Below, 7 films with (10-11) faces are listed together with their ionisation energy and electron affinity, which were obtained from PBEsol calculations in Quantum ESPRESSO. Before the values were calculated, the structures were relaxed with PBE.

| crystal | crystal structure | film | ionisation energy (eV) | electron affinity (eV) |
|---|---|---|---|---|
| Rb2O(10-11) | R-3m | 18.2 Å | 1.8 | 1.43 |
| K3P(10-11) | P6_3/mmc | 8.9 Å | 2.1 | 2.12 |
| CaZn2As2(10-11) | P-3m1 | 9.7 Å | 4.7 | 3.94 |
| MgSiO3(10-11) | R-3 | 7.9 Å | 5.6 | 2.40 |
| Na2Nb2SeO5(10-11) | – | 9 Å, Se at the surface | 6.2 | 3.80 |
| NaNbO3(10-11) | – | 9 Å, O at the surface | 6.4 | 2.66 |
| ZnSnO3(10-11) | R-3 | 8.8 Å | 6.9 | 5.70 |

- For ZnSnO3(10-11) an ionisation energy of 6.9 eV was obtained, the highest in the set, and for Rb2O(10-11) one of 1.8 eV, the lowest.
- A tendency is seen for the electron affinity to rise with the ionisation energy: a higher ionisation energy mostly goes with a larger electron affinity.
- One exception is given by NaNbO3(10-11), whose ionisation energy (6.4 eV) is higher than that of CaZn2As2(10-11) (4.7 eV) while its electron affinity (2.66 eV) is smaller than that of CaZn2As2(10-11) (3.94 eV).